This entry collects mean nearest-neighbour distance, estimated Vickers hardness and longitudinal speed of sound for 7 crystals of three elements. The values come from PET-OMAD-S calculations carried out in UPET.

\begin{tabular}{lrrrr}
\hline
crystal & structure & mean nearest-neighbour distance (Å) & estimated Vickers hardness (GPa) & longitudinal speed of sound (km/s) \\
\hline
Al2GaSb3 & P3m1 & 2.654 & 4.20 & 4.26 \\
Al4Sb3As & R3m & 2.585 & 4.39 & 4.73 \\
GaAlAs2 & R3m & 2.455 & 5.56 & 5.05 \\
Si10GeC & Cm & 2.205 & 8.46 & 7.85 \\
AlB2As3 & I-4m2 & 2.161 & 9.37 & 6.38 \\
In2B3P5 & Imm2 & 2.098 & 9.65 & 6.72 \\
AlB3N4 & Cm & 1.597 & 32.12 & 13.07 \\
\hline
\end{tabular}

As a rule, though not always, a higher estimated Vickers hardness comes with a higher longitudinal speed of sound. AlB2As3 does not follow this pattern: its estimated Vickers hardness is higher than that of Si10GeC (9.37 GPa against 8.46 GPa), yet its longitudinal speed of sound is lower (6.38 km/s against 7.85 km/s). The 3 crystals that contain boron have a mean longitudinal speed of sound of 8.72 km/s. For the remainder the mean is 5.47 km/s.